**On the degree of spin polarisation near the Fermi level and formation energy of crystals of space group I4/mmm**

For 7 crystals of space group I4/mmm, the degree of spin polarisation near the Fermi level and formation energy were calculated in VASP with PBEsol, and the table collects the results.

```
crystal	degree of spin polarisation (%)	formation energy (eV/atom)
FeCo4	59	0.03
MnFe4	44	0.03
Nd2MnO4	73	-2.82
Ti3Co2Cu2	31	-0.16
Sm2CuS4	89	-1.32
CsMn2P2	65	-0.52
TaAl2Co	18	-0.08
```

As a tendency, crystals with a higher formation energy showed a lower degree of spin polarisation near the Fermi level. A counterexample was FeCo4 compared with Ti3Co2Cu2. Its formation energy of 0.03 eV/atom exceeded the -0.16 eV/atom of Ti3Co2Cu2, but its degree of spin polarisation near the Fermi level of 59 % was higher than the 31 % of Ti3Co2Cu2. Averaged over the 3 crystals that contain cobalt, the formation energy was -0.07 eV/atom, compared with -1.16 eV/atom for the others.